# The substitution energy and distance to the site's neighbours of antimony-doped crystals

Here we summarize PBEsol calculations in GPAW of the substitution energy and distance to the site's neighbours for 15 antimony-doped crystals.

```
crystal     crystal structure                                                               defect  substitution energy (eV)  mean distance to neighbours (Å)
Cu2ZnSnSe4              I-42m                                           Sb-doped, cell of 32 atoms                     1.034                            2.680
Ge4SnTe4Se                 Cm                                           Sb-doped, cell of 30 atoms                     0.634                            2.865
Ge4Sn                     R3m                                           Sb-doped, cell of 30 atoms                     0.552                            2.643
Si6SnC                    R3m                                           Sb-doped, cell of 32 atoms                     0.186                            2.459
Ca3VAs2C                P-6m2                                           Sb-doped, cell of 28 atoms                    −1.239                            2.533
C                     diamond                                           Sb-doped, cell of 32 atoms                    14.039                            1.922
Si3Ge                   P-4m2                                           Sb-doped, cell of 32 atoms                     0.868                            2.572
Si                       R-3m  Sb-doped, −2.4% biaxial strain in the (111) plane, cell of 32 atoms                     0.997                            2.539
Si5Sn                   I-4m2                                           Sb-doped, cell of 30 atoms                     0.431                            2.574
Si7Ge                  P2_1/m                                           Sb-doped, cell of 32 atoms                     0.868                            2.566
CdHg2Te2Se               P3m1                                           Sb-doped, cell of 24 atoms                     1.033                            2.725
Si2GeSn                 P-4m2    Sb-doped, +2% biaxial strain in the (001) plane, cell of 32 atoms                     0.554                            2.612
MgRh2O4                spinel                                           Sb-doped, cell of 28 atoms                     4.925                            2.147
Te2S                       C2                                           Sb-doped, cell of 24 atoms                    −0.030                            2.546
TaGe2                  P6_222                                           Sb-doped, cell of 27 atoms                     0.973                            2.846
```

The distance to the site's neighbours spans from 1.922 Å for Sb-doped C to 2.865 Å for Sb-doped Ge4SnTe4Se. In this table there is no clear relation between the distance to the site's neighbours and the substitution energy. Averaged over the 3 crystals that contain carbon, the distance to the site's neighbours is 2.305 Å. For the rest of the table it is 2.610 Å. The defect energies are for neutral defects, with atoms exchanged with the pure elements.